**Sheets that contain tellurium: mean nearest-neighbour distance and effective electron mass**

The following table collects the mean nearest-neighbour distance and effective electron mass for 9 sheets that contain tellurium. Every entry comes from a calculation with PBE+D3(BJ) in GPAW 26.7.0.

<table>
<tr><th>crystal</th><th>form</th><th>mean nearest-neighbour distance (Å)</th><th>electron mass (mₑ)</th></tr>
<tr><td>AlGaIn2Te2Se2</td><td>single layer</td><td>2.5831</td><td>0.19</td></tr>
<tr><td>MoTeSe</td><td>3 layers</td><td>2.5946</td><td>0.58</td></tr>
<tr><td>Bi2Te2S</td><td>3 layers</td><td>3.0063</td><td>0.08</td></tr>
<tr><td>Bi3SbTe6</td><td>single layer</td><td>3.0507</td><td>0.10</td></tr>
<tr><td>BiSbTeSe2</td><td>single layer</td><td>2.8961</td><td>0.10</td></tr>
<tr><td>ScSb3Te4Se2</td><td>single layer</td><td>2.8313</td><td>0.15</td></tr>
<tr><td>Mo2TeS3</td><td>2 layers</td><td>2.4504</td><td>0.93</td></tr>
<tr><td>Bi3SbTe3Se3</td><td>2 layers</td><td>2.9162</td><td>0.11</td></tr>
<tr><td>InTe</td><td>2 layers</td><td>2.8157</td><td>0.12</td></tr>
</table>

The effective electron mass ranges from 0.08 mₑ for Bi2Te2S up to 0.93 mₑ for Mo2TeS3. Now compare mean nearest-neighbour distance with effective electron mass. On the whole, the crystals with a larger mean nearest-neighbour distance are the ones whose effective electron mass is smaller. A departure from this is found for MoTeSe and AlGaIn2Te2Se2. Although the mean nearest-neighbour distance of MoTeSe is larger (2.5946 Å versus 2.5831 Å), its effective electron mass is larger (0.58 mₑ versus 0.19 mₑ).